Defect formation energy, outward shift of the neighbours and maximum shift of a host atom for silicon vacancies

8 silicon vacancies are listed below with their defect formation energy, outward shift of the neighbours and maximum shift of a host atom. All values were calculated with PBEsol in VASP.

| crystal | crystal structure | defect | defect formation energy (eV) | mean outward shift of neighbours (Å) | max. shift of a host atom (Å) |
|---|---|---|---|---|---|
| ZrTiPd2Si4 | Pm | Si vacancy (site 2 of 4), cell of 31 atoms | 1.0 | −0.1 | 0.46 |
| Si7Sn | Cmm2 | Si vacancy (site 2 of 5), cell of 23 atoms | 2.1 | −0.4 | 1.97 |
| Co2NiSi6 | P-3m1 | Si vacancy (next to 3 Co, 1 Ni and 6 Si), cell of 35 atoms | 2.5 | 0.0 | 0.09 |
| Si | C2/m | Si vacancy (site 4 of 4), cell of 31 atoms | 2.6 | −0.5 | 2.00 |
| OsSi | P2_13 | Si vacancy, cell of 31 atoms | 2.8 | 0.0 | 0.12 |
| Si7Ge | P-43m | Si vacancy (next to 1 Ge and 3 Si), cell of 31 atoms | 3.5 | −0.2 | 0.36 |
| Na2Si2Se5 | Cmcm | Si vacancy (site 2 of 2), cell of 35 atoms | 3.6 | −0.4 | 1.46 |
| ZnSiN2 | P3m1 | Si vacancy, cell of 35 atoms | 4.1 | 1.3 | 1.35 |

Where the outward shift of the neighbours is larger, the maximum shift of a host atom is usually smaller. The Si vacancy in ZnSiN2 runs against this: its outward shift of the neighbours is larger than that of the Si vacancy in Si7Ge (1.3 Å against −0.2 Å), yet its maximum shift of a host atom is larger (1.35 Å against 0.36 Å). The Si vacancy in Co2NiSi6 sits at the bottom in maximum shift of a host atom with 0.09 Å. The Si vacancy in Si sits at the top with 2.00 Å. Defects are neutral. Energies refer to atoms exchanged with the pure elements.